Band gap, formation energy and volume per atom of crystals that contain potassium: calculated values

The values in the table are the band gap, formation energy and volume per atom of 7 crystals that contain potassium, each calculated with optB88-vdW in CP2K 2026.2.

```
crystal     structure  band gap (eV)  formation energy (eV/atom)  volume per atom (Å³)
K3Ba            Fm-3m           0.00                        0.10                 68.61
KBa3            Fm-3m           0.00                        0.08                 64.33
KInSe2          P-4m2           0.55                       -0.81                 35.59
K2PdBr3Cl        Amm2           0.91                       -1.51                 31.79
KNbCl6          I-4m2           1.89                       -1.75                 29.10
KLiSn4Cl10       I422           2.86                       -1.45                 26.96
CsKHCl           P4mm           2.89                       -1.13                 33.02
```

No crystal in the table exceeded the volume per atom of K3Ba, which came to 68.61 Å³, and none fell below the 26.96 Å³ of KLiSn4Cl10. Broadly, the crystals with the higher formation energies were also those with the larger volumes per atom. The tendency did not hold for KLiSn4Cl10 and K2PdBr3Cl. Although KLiSn4Cl10 had the higher formation energy, -1.45 eV/atom against -1.51 eV/atom, its volume per atom was smaller (26.96 Å³ against 31.79 Å³).